### Calculated lattice parameters a of crystals of the CsCl type

Consider the following 11 crystals of the CsCl type. Their lattice parameters a were calculated using VASP at the PBE+D4 level, and the results are given in the table. We should add that the mean atomic mass comes from the formula of each crystal rather than from the calculations.

```
crystal  a (Å)  mean atomic mass (u)
TlBr      4.13                 142.1
PbTe      4.01                 167.4
PbSe      3.72                 143.1
BiS       3.55                 120.5
NbTe      3.39                 110.3
TaTe      3.39                 154.3
GaF       3.12                  44.4
AlNi      2.86                  42.8
AgO       2.86                  61.9
AlFe      2.85                  41.4
NiO       2.60                  37.3
```

The largest lattice parameter a in the table belongs to TlBr, at 4.13 Å, and the smallest to NiO, at 2.60 Å. The mean atomic mass and the lattice parameter a broadly rise together: the crystals with a higher mean atomic mass are, for the most part, those with a larger lattice parameter a. Compare TaTe with TlBr. The mean atomic mass of TaTe is higher (154.3 u against 142.1 u), while its lattice parameter a is smaller (3.39 Å against 4.13 Å).